**Calculated density and lattice parameter a of crystals of space group Imm2 that contain arsenic**

For 8 crystals of space group Imm2 that contain arsenic, the density and lattice parameter a were calculated with SevenNet-0+D3(BJ), using SevenNet, and are collected in the table that follows. The column of mean atomic masses is derived from the formulas and not from the calculations.

```
crystal,density (g/cm³),mean atomic mass (u),a (Å)
In5Sb4As,5.608,113.6,4.56
Ga5Sb4As,5.509,91.1,4.26
GaIn6As6P,5.420,88.5,4.24
AlIn2SbAs2,5.128,88.0,4.25
Ga2InAs3,5.382,79.8,4.11
Al5Sb4As,4.182,69.7,4.27
Al2InAs3,4.450,65.6,4.09
Al2GaAsP2,3.437,43.4,3.89
```

The lattice parameter a is largest for In5Sb4As, which reaches 4.56 Å, and smallest for Al2GaAsP2, which has 3.89 Å. In most cases, the crystals whose mean atomic mass is higher are also those whose lattice parameter a is larger. The tendency does not hold in every case. Compare GaIn6As6P and Al5Sb4As: the former has the higher mean atomic mass (88.5 u against 69.7 u), but its lattice parameter a is smaller (4.24 Å against 4.27 Å). The series Al5Sb4As 4.27 Å, Ga5Sb4As 4.26 Å, In5Sb4As 4.56 Å differs only in one element, taken from successive rows of the same group. Along it, the lattice parameter a does not vary monotonically. Averaged over the 4 crystals that contain antimony, the lattice parameter a is 4.33 Å. For the remaining crystals the mean is 4.08 Å.